### Computed formation energy, volume per atom and bulk modulus of crystals that contain lead

The following table gives the formation energy, volume per atom and bulk modulus of 15 crystals that contain lead. The values are results of PBE+D3(BJ) calculations carried out in CP2K 2026.2.

\begin{tabular}{lrrrr}
\hline
crystal & structure & formation energy (eV/atom) & volume per atom (Å³) & bulk modulus (GPa) \\
\hline
SrGe2PbO6 & P4/mmm & -1.789 & 11.68 & 151.63 \\
Sr3PbO & Pm-3m & -1.523 & 27.83 & 42.73 \\
BaSr2PbO & P4/mmm & -1.477 & 29.95 & 40.69 \\
Ba2SrPbO & P4/mmm & -1.457 & 31.89 & 38.63 \\
Ba3PbO & Pm-3m & -1.451 & 33.83 & 36.90 \\
Ba2CaPbO & P4/mmm & -1.447 & 30.36 & 39.95 \\
RbPb2I5 & I4/mcm & -1.207 & 38.92 & 16.84 \\
SnPbI4 & P2/m & -0.939 & 41.91 & 14.13 \\
BaSrPb6 & Fm-3m & -0.401 & 32.49 & 37.39 \\
SrPb3 & Cu3Au type & -0.389 & 31.45 & 38.15 \\
Ag2Pb3 & P-3m1 & 0.150 & 26.51 & 52.56 \\
Ge3Pb & P3m1 & 0.215 & 27.57 & 41.08 \\
GePb2C & P-4m2 & 1.057 & 25.07 & 49.88 \\
GePb4C3 & P-43m & 1.299 & 22.41 & 60.27 \\
GePb4C3 & P-4m2 & 1.311 & 22.18 & 61.76 \\
\hline
\end{tabular}

On the whole, the bulk modulus is lower where the volume per atom is larger. A departure from this is found for Sr3PbO and Ge3Pb. Although the volume per atom of Sr3PbO is larger (27.83 Å³ versus 27.57 Å³), its bulk modulus is higher (42.73 GPa versus 41.08 GPa). The highest bulk modulus belongs to SrGe2PbO6 (151.63 GPa) and the lowest to SnPbI4 (14.13 GPa).

Calculations of this kind do not show whether all of these crystals can be made, and some of them exist only on paper.